Crystals that contain germanium and their minimum direct gaps

We have now calculated the minimum direct gaps for 8 crystals that contain germanium, using G0W0@HSE06 in VASP 6.6.1, and the results are collected in the table. The crystal structures were relaxed beforehand with r2SCAN+rVV10. Unlike the other columns, the mean atomic mass comes straight from the formula rather than from the calculations.

```
crystal      structure  minimum direct gap (eV)  mean atomic mass (u)
ScGe2BiTe5        P3m1                     1.00                 115.2
Ge4Te3Se            Pm                     0.48                  94.0
GeH4        P2_12_12_1                     9.49                  15.3
ScGe2SbTe5        P3m1                     0.69                 105.6
GeC           P6_3/mmc                     1.19                  42.3
SiGe4C3           Pmm2                     1.31                  44.3
Ge3Te2Se          P3m1                     0.84                  92.0
GeH4              C2/c                     3.26                  15.3
```

- Where the minimum direct gap is larger, the mean atomic mass is usually lower.
- A case that breaks the pattern is ScGe2BiTe5 next to Ge4Te3Se. Its minimum direct gap is larger, 1.00 eV compared with 0.48 eV, and still its mean atomic mass is higher, 115.2 u compared with 94.0 u.
- The mean minimum direct gap is 0.75 eV among the 4 crystals that contain tellurium and 3.81 eV among those that don't.